## Computed density of states near the Fermi level, work function, net spin moment per atom and surface energy for films that contain cobalt

For 8 films that contain cobalt, the density of states near the Fermi level, work function, net spin moment per atom and surface energy were calculated with PBEsol in VASP. The values are collected in the following table.

```
crystal	crystal structure	film	DOS within 0.2 eV of the Fermi level (states/eV per atom)	work function (eV)	net moment per atom (μB)	surface energy (J/m²)
SrCo2As2(101)	I4/mmm	3.7 Å	0.85	4.4	0.38	1.133
CoCuAg2(010)	C2/m	5.4 Å	0.98	4.3	0.43	1.357
FeCo5(001)	P2/m	12.0 Å	1.06	5.2	1.76	2.496
AlCo3(111)	Cu3Au type	6.1 Å	1.42	4.9	1.05	2.112
Co2Ge(010)	Pnma	7.6 Å	1.11	4.8	0.60	2.165
AlCo2Pt(110)	Pmmm	6.4 Å	1.29	5.0	0.75	1.816
CoPt2Rh(010)	C2/m	6.7 Å	1.59	4.9	0.80	2.408
CoCu3(110)	Pmmm	8.1 Å	0.98	5.0	0.40	1.820
```

A crystal with a larger net spin moment per atom usually also has a higher surface energy, with some exceptions. The comparison of CoCuAg2(010) with CoCu3(110) departs from the trend: the net spin moment per atom is 0.43 μB for CoCuAg2(010) and 0.40 μB for CoCu3(110), but the surface energy is 1.357 J/m² and 1.820 J/m², so CoCuAg2(010) has the lower value. The net spin moment per atom ranges from 0.38 μB for SrCo2As2(101) to 1.76 μB for FeCo5(001).